### Results for crystals with the wurtzite structure: minimum direct gaps

For 10 crystals with the wurtzite structure, I calculated the minimum direct gaps with PBEsol in FLEUR, and the results are in the table below. For the geometries, I used structures relaxed with HSE06. Keep in mind that the mean atomic mass comes from the formula, not from the calculations.

```
crystal  mean atomic mass (u)  minimum direct gap (eV)
GaN                        42                     1.90
CdS                        72                     1.02
ZnS                        49                     2.00
CdTe                      120                     0.58
BP                         21                     2.70
MgS                        28                     3.29
InP                        73                     0.57
CdSe                       96                     0.48
ZnTe                       96                     1.09
BN                         12                     8.25
```

On the whole, the minimum direct gap falls as the mean atomic mass rises in this table. Against this, CdTe has a higher mean atomic mass than CdSe (120 u against 96 u), while its minimum direct gap is larger: 0.58 eV against 0.48 eV.